Calculated maximum gap near the Fermi level, distance to the site's neighbours and maximum atomic spin moment of point defects in crystals that contain selenium

This step of the workflow collects the maximum gap near the Fermi level, distance to the site's neighbours and maximum atomic spin moment of 9 point defects in crystals that contain selenium, each calculated with PBEsol using GPAW 26.7.0.

```
crystal,crystal structure,defect,max. gap near the Fermi level (eV),mean distance to neighbours (Å),max. spin moment of an atom (μB)
NbCu3Se4,P-43m,"Re-doped, cell of 32 atoms",0.7,2.40,1.0
Rb2TeSe4,C2/m,25% Nb,0.3,2.49,0.7
TaCu2AgSe4,P-42m,"Mo-doped, cell of 32 atoms",0.9,2.42,0.6
PdSeO4,C2/c,25% Ag,1.0,2.15,0.4
GaInSeS,–,"As-doped, sheet, cell of 36 atoms",1.1,2.46,0.2
Al2TeSe,–,"Bi-doped, sheet, cell of 36 atoms",1.2,2.70,0.2
Ga2CdSe4,I-4,"Ge-doped, cell of 35 atoms",1.0,2.54,0.1
GeSn2Se5S,–,"16.7% In, sheet",0.4,2.70,0.1
HfSeS,–,"8.33% P, sheet",0.7,2.50,0.1
```

Across most of the table, the crystals with a larger distance to the site's neighbours are the ones with a smaller maximum atomic spin moment. This does not hold for Bi-doped Al2TeSe and HfSeS with 8.33% P. Although Bi-doped Al2TeSe has the larger distance to the site's neighbours of the two (2.70 Å against 2.50 Å), its maximum atomic spin moment is larger, at 0.2 μB against 0.1 μB.

Another case that does not follow the tendency is Rb2TeSe4 with 25% Nb compared with PdSeO4 with 25% Ag. With 2.49 Å, Rb2TeSe4 with 25% Nb has the larger distance to the site's neighbours of the two, against 2.15 Å for PdSeO4 with 25% Ag, but its maximum atomic spin moment of 0.7 μB is larger than the 0.4 μB found for PdSeO4 with 25% Ag. If only the 3 crystals that contain sulfur are considered, the mean maximum atomic spin moment is 0.1 μB. The remaining crystals give a mean of 0.5 μB. Compare Re-doped NbCu3Se4 and Mo-doped TaCu2AgSe4: the distance to the site's neighbours is nearly equal (2.40 Å and 2.42 Å), yet the maximum atomic spin moment differs clearly (1.0 μB and 0.6 μB).